# Computed transverse speed of sound, longitudinal speed of sound and density across crystals of four elements

The table below lists the transverse speed of sound, longitudinal speed of sound and density of 10 crystals of four elements, calculated with PET-OMAD-S in UPET 0.3.1.

| crystal | structure | transverse speed of sound (km/s) | longitudinal speed of sound (km/s) | density (g/cm³) |
|---|---|---|---|---|
| Cs2Cd2Br5Cl | I4/mmm | 1.697 | 3.2 | 4.8 |
| CuSiAsS | R3m | 2.927 | 5.5 | 4.4 |
| TaWMoP3 | P-6 | 3.298 | 5.9 | 10.5 |
| TlBiTeSe | C2/m | 1.437 | 2.7 | 8.3 |
| Hg4PbSe2S3 | I4mm | 1.521 | 3.1 | 9.3 |
| GaInAsP3 | P3m1 | 2.251 | 4.6 | 4.3 |
| In4SbAs2P | Pmm2 | 2.075 | 3.9 | 5.5 |
| ZrHf2Ti2N5 | Imm2 | 3.854 | 6.8 | 9.5 |
| Zr3Hf2NbN6 | P3m1 | 3.829 | 6.7 | 9.8 |
| Si3GeSnC3 | C2 | 4.531 | 7.6 | 4.7 |

- Density ranges from 4.3 g/cm³ for GaInAsP3 up to 10.5 g/cm³ for TaWMoP3.
- Across these crystals, density shows no clear dependence on longitudinal speed of sound.
- Of the crystals in the table, 3 contain arsenic. Their mean density is 4.7 g/cm³, compared with 8.1 g/cm³ for the remainder.